Listed here are 14 crystals of space group Fd-3m together with their maximum atomic spin moment, volume per atom and formation energy, each obtained from a PBE calculation in VASP 6.6.1.

```
crystal,max. spin moment of an atom (μB),volume per atom (Å³),formation energy (eV/atom)
V3Al2NiB,0.00,12.4,-0.43
ZrV3Ru2B,0.00,14.3,-0.09
Ta3Fe2IrC,0.00,13.5,-0.43
Ni3Mo3C,0.00,12.0,-0.07
V6Ni6B,0.00,11.7,-0.14
Fe3Pd2BiAs,2.54,16.3,0.14
Fe2Mo4C,1.67,13.0,-0.04
Fe2NiAu3,2.77,14.9,0.07
Na3MnIn2,3.70,26.4,0.05
V3Ni2Ge,0.90,13.0,-0.14
Mn2Mo4B,1.56,13.4,-0.01
Mn3W3C,0.60,12.3,-0.07
Co6NiAg6Si2,1.19,14.2,0.36
CoRh,1.89,12.8,0.07
```

The 4 crystals that contain vanadium have a mean maximum atomic spin moment of 0.23 μB, and the others one of 1.59 μB. Where the formation energy is higher, the maximum atomic spin moment is mostly larger as well. Not every pair follows the pattern. For Co6NiAg6Si2 and Na3MnIn2, the formation energies are 0.36 eV/atom and 0.05 eV/atom, so Co6NiAg6Si2 has the higher formation energy, yet the maximum atomic spin moments are 1.19 μB and 3.70 μB, and the maximum atomic spin moment of Co6NiAg6Si2 is the smaller one. Whether each of these crystals can actually be made is not decided by such calculations, and some exist only on paper.